## Table of density of states near the Fermi level and defect formation energy for carbon interstitials

The following table holds results for 8 carbon interstitials, namely their density of states near the Fermi level and defect formation energy. These were computed with PBEsol in VASP 6.6.1.

```
crystal    crystal structure                            defect  DOS within 0.4 eV of the Fermi level (states/eV per atom)  defect formation energy (eV)
Ta                       bcc  C interstitial, cell of 33 atoms                                                       1.10                          −0.9
TiAl2                   Cmmm  C interstitial, cell of 37 atoms                                                       0.47                           0.2
Ba                       bcc  C interstitial, cell of 33 atoms                                                       1.45                           2.0
TaC                NiAs type  C interstitial, cell of 37 atoms                                                       0.40                           2.9
TaNb3V2C6               C2/m  C interstitial, cell of 37 atoms                                                       0.41                           3.2
Zr2CN                 P4/nmm  C interstitial, cell of 33 atoms                                                       0.24                           4.2
Hf3CN2                P2_1/m  C interstitial, cell of 25 atoms                                                       0.21                           4.6
ZrN                NiAs type  C interstitial, cell of 37 atoms                                                       0.27                           4.7
```

As a general tendency, the defect formation energy and the density of states near the Fermi level move in opposite directions: crystals whose defect formation energy is higher usually have a lower density of states near the Fermi level. This does not hold for the C interstitial in Ba and the C interstitial in Ta. Although the C interstitial in Ba has the higher defect formation energy of the two (2.0 eV against −0.9 eV), its density of states near the Fermi level is higher, at 1.45 states/eV per atom against 1.10 states/eV per atom. Among the crystals, 3 contain nitrogen. Their mean defect formation energy is 4.5 eV, compared with 1.5 eV for the remaining ones. The defects are neutral, and their energies are for atoms exchanged with the pure elements.